**A table of films with (110) faces that contain sulfur with their mean nearest-neighbour distance and surface energy**

For 11 films with (110) faces that contain sulfur, the table gives the mean nearest-neighbour distance and surface energy. These are calculated values, obtained with PET-OMat-S in UPET.

```
crystal          crystal structure    film  mean nearest-neighbour distance (Å)  surface energy (J/m²)
Pb4Se3S(110)                P4/mmm  15.1 Å                               2.9476                   0.17
Pb6Te2SeS3(110)               P2/m   7.6 Å                               2.8028                   0.27
PbS(110)                 rock salt   4.3 Å                               2.7297                   0.18
SnSeS(110)                  I4_1md   7.9 Å                               2.5883                   0.25
ScS(110)                 rock salt  14.6 Å                               2.5651                   0.95
HgS(110)               zinc blende   6.3 Å                               2.5311                   0.20
CdS(110)               zinc blende   4.1 Å                               2.4827                   0.29
InAgS2(110)                  I-42d   8.4 Å                               2.4626                   0.34
TiSnS4(110)                   Imma   7.5 Å                               2.4003                   0.27
LiGaS2(110)                 Pna2_1  10.1 Å                               2.2676                   0.58
SiS2(110)                    I-42d  11.4 Å                               2.1023                   0.56
```

Of all the crystals in the table, ScS(110) has the highest surface energy, 0.95 J/m², and Pb4Se3S(110) the lowest, 0.17 J/m². As a rule of thumb, a larger mean nearest-neighbour distance goes with a lower surface energy in this table, with some exceptions. ScS(110) and TiSnS4(110) go against the tendency. Although the mean nearest-neighbour distance of ScS(110) is larger (2.5651 Å versus 2.4003 Å), its surface energy is higher than that of TiSnS4(110) (0.95 J/m² versus 0.27 J/m²). A further exception is found for Pb6Te2SeS3(110) and HgS(110). The mean nearest-neighbour distance of Pb6Te2SeS3(110) is larger (2.8028 Å against 2.5311 Å), but its surface energy of 0.27 J/m² is higher than the 0.20 J/m² of HgS(110). Take SnSeS(110) and ScS(110): their mean nearest-neighbour distances (2.5883 Å and 2.5651 Å) are close, while their surface energies (0.25 J/m² and 0.95 J/m²) are clearly apart. Averaged over the 3 crystals that contain lead, the surface energy is 0.21 J/m², compared with 0.43 J/m² for the remaining crystals.